GPAW 26.7.0 was used with PBE for all entries. The table holds gap between filled and empty levels, outward shift of the neighbours and maximum shift of a host atom. It covers 18 point defects in crystals that contain zinc.

| crystal | crystal structure | defect | gap between filled and empty levels (eV) | mean outward shift of neighbours (Å) | max. shift of a host atom (Å) |
|---|---|---|---|---|---|
| ZnCd5Se5S | Pm | Cd vacancy (site 5 of 5), cell of 23 atoms | 0.000 | -0.1 | 0.17 |
| Zn5TeC2 | P-62m | Te-on-C antisite, −2% biaxial strain in the (0001) plane, cell of 24 atoms | 0.000 | 0.4 | 1.11 |
| Zn2PI | – | Zn vacancy (3-fold site), sheet, cell of 35 atoms | 0.000 | 0.0 | 0.08 |
| ZnTe | zinc blende | Zn-on-Te antisite, cell of 32 atoms | 0.000 | -0.1 | 0.06 |
| Zn5HgTeS5 | P3m1 | S vacancy (site 5 of 5), cell of 35 atoms | 0.000 | -0.3 | 2.20 |
| Zn2HgS3 | P6_3mc | Zn vacancy (site 1 of 2), cell of 35 atoms | 0.000 | 0.0 | 0.12 |
| Zn3CdS4 | P3m1 | Cd-on-S antisite (site 1 of 4), cell of 32 atoms | 0.116 | 0.2 | 0.41 |
| ZnGeP2 | I-42d | Ge-on-P antisite, cell of 32 atoms | 0.000 | 0.1 | 0.15 |
| CdZnS2 | P-4m2 | Cd-on-Zn antisite, cell of 32 atoms | 1.361 | 0.2 | 0.16 |
| Zn2SeS | P3m1 | Zn vacancy (next to 3 S and 1 Se), +1% biaxial strain in the (0001) plane, cell of 35 atoms | 0.000 | 0.0 | 0.16 |
| MgZnO2 | Pmn2_1 | Zn-on-Mg antisite, cell of 32 atoms | 1.694 | 0.0 | 0.03 |
| Zn2CdSe3 | P3m1 | Se vacancy (next to 3 Cd and 1 Zn), cell of 23 atoms | 1.217 | -0.3 | 0.54 |
| Cu2ZnSnSe4 | I-4 | Cu vacancy (site 1 of 2), cell of 31 atoms | 0.000 | -0.1 | 0.11 |
| Li2ZnCdP2 | R3m | P vacancy (next to 1 Cd, 4 Li and 3 Zn), cell of 23 atoms | 0.000 | -0.1 | 0.36 |
| ZnO | Immm | O vacancy, −1% biaxial strain in the (110) plane, cell of 31 atoms | 1.280 | -0.1 | 0.07 |
| ZnCd2Te3 | P3m1 | Te vacancy (next to 4 Cd), cell of 23 atoms | 0.896 | -0.1 | 1.25 |
| Zn3Cd3TeS5 | P3m1 | Zn-on-Cd antisite (site 3 of 3), cell of 36 atoms | 0.154 | -0.1 | 0.19 |
| ZnCdGe2O6 | R3 | Ge vacancy (site 1 of 2), cell of 39 atoms | 0.000 | 0.3 | 0.53 |

The top value of the maximum shift of a host atom belongs to the S vacancy in Zn5HgTeS5: 2.20 Å. The bottom value belongs to the Zn-on-Mg antisite in MgZnO2: 0.03 Å. The maximum shift of a host atom and the gap between filled and empty levels show no clear relation in this table. Consider the crystals that contain tellurium. There are 5 of them. On average their maximum shift of a host atom is 0.96 Å, against 0.22 Å for the others. The maximum shift of a host atom of the Se vacancy in Zn2CdSe3 is 0.54 Å. The maximum shift of a host atom of the Ge vacancy in ZnCdGe2O6 is 0.53 Å, nearly the same. The gap between filled and empty levels is 1.217 eV for the Se vacancy in Zn2CdSe3 and 0.000 eV for the Ge vacancy in ZnCdGe2O6.